Mean nearest-neighbour distance and surface energy across films that contain platinum

What follows is a table of 13 films that contain platinum, each given with its mean nearest-neighbour distance and surface energy. None of these figures was measured: they come from calculations with PET-OMAD-S, carried out in UPET.

```
crystal	crystal structure	film	mean nearest-neighbour distance (Å)	surface energy (J/m²)
PtSi(100)	Pnma	11.3 Å	2.3941	1.63
Pt2SiGe(100)	Pmma	9.9 Å	2.4543	0.70
PtIrSi2(010)	Pmc2_1	12.2 Å	2.3649	2.35
PtSn4(001)	Ccce	12.8 Å	2.6977	0.77
YPtSb(110)	half-Heusler	11.5 Å	2.7452	1.28
PtGe(001)	Pnma	12.2 Å	2.4943	1.29
PdPtTe2(11-20)	P-3m1	4.2 Å	2.6534	0.53
Mg2Pt(101)	I4/mcm	18.9 Å	2.6665	1.14
TiPtSi2(100)	Pmn2_1	8.0 Å	2.4968	1.36
NiPtGe2(100)	Pmn2_1	7.2 Å	2.3808	1.47
PdPtSi2(010)	Pmn2_1	5.6 Å	2.3918	1.65
Al3Pt2(10-10)	P-3m1	3.6 Å	2.4548	2.06
InPt2As(100)	Pmn2_1	7.4 Å	2.5126	1.17
```

- Among these crystals, PtIrSi2(010) has the highest surface energy, at 2.35 J/m², and PdPtTe2(11-20) the lowest, at 0.53 J/m².
- Crystals with a higher surface energy tend, on the whole, to have a smaller mean nearest-neighbour distance.
- The tendency does not hold everywhere. For YPtSb(110), the surface energy is 1.28 J/m², above the 0.70 J/m² of Pt2SiGe(100), but the mean nearest-neighbour distance of YPtSb(110), 2.7452 Å, is larger than that of Pt2SiGe(100), 2.4543 Å.